The table below gives the density of states near the Fermi level and lattice parameter a of 7 crystals of space group F-43m that contain antimony, calculated with r2SCAN in GPAW.

| crystal | DOS within 0.2 eV of the Fermi level (states/eV per atom) | a (Å) |
|---|---|---|
| InAuPdSb | 0.7 | 6.89 |
| Cu2AuSb | 0.4 | 6.45 |
| Li2PdSb | 0.3 | 6.36 |
| Li2PtSb | 0.3 | 6.33 |
| Cu2AgSb | 0.3 | 6.44 |
| LiMgPdSb | 0.1 | 6.52 |
| Li2AuSb | 0.1 | 6.57 |

The lattice parameter a ranges from 6.33 Å for Li2PtSb up to 6.89 Å for InAuPdSb. In this table the lattice parameter a and the density of states near the Fermi level vary without any obvious connection to one another. Among the crystals that contain gold, 3 in all, the mean lattice parameter a comes to 6.64 Å, whereas the other entries give a mean of 6.41 Å.